# Computed defect formation energy, outward shift of the neighbours and maximum shift of a host atom of point defects in crystals that contain copper

What follows is a table of 14 point defects in crystals that contain copper with their defect formation energy, outward shift of the neighbours and maximum shift of a host atom. None of the values is measured. All were calculated at the PBEsol level using the unnamed plane-wave code.

```
crystal     crystal structure                                                             defect  defect formation energy (eV)  mean outward shift of neighbours (Å)  max. shift of a host atom (Å)
CrCuS2                    R3m                                 S-on-Cu antisite, cell of 28 atoms                         1.694                                  0.14                          0.335
CuPtAsS2               Cmc2_1          S vacancy (next to 1 As, 2 Cu and 1 Pt), cell of 29 atoms                         2.142                                  0.14                          0.440
Ga4InCu3O8               Pmm2                  In-on-Ga antisite (site 1 of 2), cell of 32 atoms                         1.543                                  0.11                          0.126
Al5Cu4Ag                   Cm  Ag-on-Cu antisite (next to 2 Ag, 7 Al and 3 Cu), cell of 30 atoms                         0.475                                  0.05                          0.093
InCu3O2                  R-3m                                       Cu vacancy, cell of 23 atoms                         0.129                                  0.04                          0.290
Al3Cu2                   C2/m                                Al-on-Cu antisite, cell of 35 atoms                         0.661                                  0.04                          0.149
Al2CoCu                P4/mmm                                Cu-on-Co antisite, cell of 32 atoms                         0.802                                  0.04                          0.036
Al4CoCu2Ir               Cmm2                                       Ir vacancy, cell of 31 atoms                         3.286                                 -0.02                          0.095
AlCu3                  P2_1/m              Cu vacancy (next to 1 Al and 11 Cu), cell of 31 atoms                         1.248                                 -0.03                          0.090
ZrTaCu                   I4mm                                Ta-on-Zr antisite, cell of 27 atoms                         0.306                                 -0.03                          0.079
LaGa3Cu                  I4mm                                       La vacancy, cell of 24 atoms                         4.282                                 -0.03                          0.113
CuPd7                   Fm-3m                       Pd vacancy (next to 12 Pd), cell of 31 atoms                         1.413                                 -0.05                          0.046
FeCuSe2                 P-42m                                       Fe vacancy, cell of 31 atoms                         1.322                                 -0.05                          0.072
La2CoCuO6                 R-3                                Co-on-Cu antisite, cell of 40 atoms                        -0.997                                 -0.05                          0.069
```

Of all the crystals listed, the S vacancy in CuPtAsS2 has the largest maximum shift of a host atom (0.440 Å) and the Cu-on-Co antisite in Al2CoCu the smallest (0.036 Å). As a rule, though not a strict one, the crystals with a larger outward shift of the neighbours are also those with a larger maximum shift of a host atom. One exception is the Cu-on-Co antisite in Al2CoCu compared with the Cu vacancy in AlCu3. Although the outward shift of the neighbours of the Cu-on-Co antisite in Al2CoCu is larger, at 0.04 Å against -0.03 Å, its maximum shift of a host atom of 0.036 Å is smaller than the 0.090 Å of the Cu vacancy in AlCu3. Another case runs against the tendency. The In-on-Ga antisite in Ga4InCu3O8 has a larger outward shift of the neighbours than the Cu vacancy in InCu3O2, 0.11 Å compared with 0.04 Å, but its maximum shift of a host atom of 0.126 Å is smaller than the 0.290 Å found for the Cu vacancy in InCu3O2. The defects carry no charge, and the energies assume that atoms are exchanged with the pure elements.